# Calculated elastic constant C11 and bulk modulus for crystals of four elements

This entry records elastic constant C11 and bulk modulus for 10 crystals of four elements. None of the values are measured: each comes from a PBEsol calculation in the unnamed code.

| crystal | C11 (GPa) | bulk modulus (GPa) |
|---|---|---|
| Hf2TiNbN4 (I-4m2) | 653 | 295.25 |
| Zr2HfNbN4 (I-4m2) | 636 | 287.64 |
| TiNbAsC (P4/mmm) | 352 | 193.88 |
| ZrTiCo2Bi2 (P-4m2) | 218 | 135.10 |
| Li2NbBiO6 (P4/m) | 205 | 133.07 |
| AlIn5As3P3 (P3m1) | 112 | 63.48 |
| MgGeSbN (P3m1) | 110 | 55.12 |
| GaCuHg2Se4 (I-4) | 78 | 60.09 |
| Zn5HgTe5Se (P3m1) | 76 | 49.38 |
| Ba8As4H2O (I4/mmm) | 75 | 39.65 |

Of the crystals listed, Hf2TiNbN4 has the highest elastic constant C11, at 653 GPa, whilst Ba8As4H2O has the lowest, at 75 GPa. Taken across the table, the crystals with the higher bulk modulus mostly show the higher elastic constant C11 too.

Compare GaCuHg2Se4 and MgGeSbN. Although GaCuHg2Se4 has the higher bulk modulus (60.09 GPa, with 55.12 GPa for MgGeSbN), its elastic constant C11 is lower, at 78 GPa against 110 GPa. The 4 crystals that contain niobium have a mean elastic constant C11 of 462 GPa, against 112 GPa for the others.